The table lists elastic constant C33 and lattice parameter a for 6 crystals of space group I4mm that contain palladium. All values were calculated with EAM in LAMMPS.

```
crystal,C33 (GPa),a (Å)
FeCoPd,159.3,2.6762
Fe2CoPd2,184.1,2.8433
CoNi2Pd2,187.8,2.6522
CoNiPd,191.0,2.6310
Fe2Co2Pd3,193.6,2.7179
CoPdPt,276.3,2.6906
```

Elastic constant C33 does not follow lattice parameter a in any clear way here. The mean elastic constant C33 is 179.0 GPa among the 3 crystals that contain iron and 218.4 GPa among the others.